A look at substitution energy and density of states near the Fermi level in point defects in crystals that contain molybdenum

Here are 8 point defects in crystals that contain molybdenum, each with its substitution energy and density of states near the Fermi level. The numbers come from calculations with PBE, run in the unnamed code.

\begin{tabular}{lrrrr}
\hline
crystal & crystal structure & defect & substitution energy (eV) & DOS within 0.4 eV of the Fermi level (states/eV per atom) \\
\hline
Ti3Al2Mo3C4 & P3m1 & Nb-doped, cell of 48 atoms & -0.6 & 0.416 \\
NbMoN2 & Pmm2 & Ta-doped, cell of 32 atoms & 0.0 & 0.404 \\
NbAl10Mo & R-3 & Ta-doped, cell of 48 atoms & 0.3 & 0.244 \\
ReMoTe2S2 & Imm2 & W-doped, cell of 24 atoms & 0.4 & 0.415 \\
Al5Mo & R-3c & Cd-doped, cell of 36 atoms & 0.9 & 0.226 \\
W3MoSi8 & Cmmm & As-doped, cell of 36 atoms & 1.2 & 0.161 \\
Ti4Mo4C5 & Cm & Mg-doped, cell of 26 atoms & 1.8 & 0.535 \\
WMoN2 & P3m1 & S-doped, cell of 32 atoms & 2.0 & 0.436 \\
\hline
\end{tabular}

For this set of crystals, the density of states near the Fermi level does not track the substitution energy. The defects are all neutral. Their energies are given for atoms exchanged with the pure elements.